For 15 crystals of two elements, I calculated the volume per atom, minimum optical phonon frequency and density with PET-MAD-S 1.6 as implemented in UPET. The results are collected in the following table. Unlike the other columns, the mean atomic mass was not calculated but obtained from the formula.

```
crystal    structure  mean atomic mass (u)  volume per atom (Å³)  min. optical phonon at Γ (cm⁻¹)  density (g/cm³)
CaH2        fluorite                 14.03                 13.01                           725.13             1.79
CrSi2         P6_422                 36.06                 11.66                           206.03             5.14
Al7Ir           Cmmm                 47.64                 14.86                            91.34             5.32
Mg3Cu5          Amm2                 48.83                 14.29                            96.47             5.68
V3Si           Pm-3n                 45.23                 12.82                           173.27             5.86
TeO3            R-3c                 43.90                 11.55                           224.69             6.31
HfAl2         P6/mmm                 77.48                 17.44                           149.36             7.38
Hf3S4           C2/m                 94.82                 19.37                            71.52             8.13
RuTe2           Pnnm                118.76                 23.08                           104.62             8.54
ZnCu2         I4/mmm                 64.16                 12.10                           192.58             8.81
Hg3P2          Pn-3m                132.74                 24.75                          -116.12             8.91
PtGe4           Ccce                 97.12                 17.83                            79.31             9.05
Zn2Bi       I4_1/amd                113.25                 20.23                            23.77             9.29
HfGe           P-3m1                125.56                 20.44                            75.02            10.20
ZnAu2    cubic Laves                153.11                 18.74                           -61.55            13.57
```

I obtain the highest minimum optical phonon frequency for CaH2, with 725.13 cm⁻¹, and the lowest for Hg3P2, with -116.12 cm⁻¹. In general, the minimum optical phonon frequency is lower where the mean atomic mass is higher, though not in every case. For HfAl2 and Al7Ir, the trend is reversed: HfAl2 has the higher mean atomic mass of the two (77.48 u and 47.64 u), but the minimum optical phonon frequency of HfAl2 (149.36 cm⁻¹) is higher than that of Al7Ir (91.34 cm⁻¹). The comparison of RuTe2 with Hf3S4 gives another exception. The mean atomic mass of RuTe2, 118.76 u, is higher than the 94.82 u of Hf3S4, whereas the minimum optical phonon frequency of RuTe2, 104.62 cm⁻¹, is higher than the 71.52 cm⁻¹ of Hf3S4.

The phonon frequencies in this table include negative values, and these represent imaginary frequencies. I read each of them as a sign that the structure is not stable in this form.